## Computed density of states near the Fermi level and volume per atom for crystals that contain strontium

Below are calculated values for 10 crystals that contain strontium. The table gives the density of states near the Fermi level and volume per atom, computed with r2SCAN in the unnamed code.

\begin{tabular}{lrrr}
\hline
crystal & structure & DOS within 0.2 eV of the Fermi level (states/eV per atom) & volume per atom (Å³) \\
\hline
Sr2N & R-3m & 0.29 & 29.80 \\
NaSrIn2 & Heusler & 0.45 & 29.76 \\
SrIrAs & P6\_3/mmc & 0.76 & 23.23 \\
SrAl2Si2 & P-3m1 & 0.09 & 22.64 \\
SrPdP & P6\_3/mmc & 0.54 & 22.04 \\
SrPd5 & P6/mmm & 0.87 & 18.55 \\
Sr2Ti2P2OF2 & I4/mmm & 0.38 & 17.02 \\
Sr2CuO3 & Immm & 0.11 & 14.47 \\
SrCuO2 & Cmcm & 0.36 & 13.48 \\
Sr2TiTaO6 & P4/mmm & 0.22 & 12.58 \\
\hline
\end{tabular}

No clear link between the volume per atom and the density of states near the Fermi level appears in these results. The mean density of states near the Fermi level is 0.27 states/eV per atom for the 4 crystals that contain oxygen, and 0.50 states/eV per atom for the others. The density of states near the Fermi level ranges from 0.09 states/eV per atom for SrAl2Si2 to 0.87 states/eV per atom for SrPd5.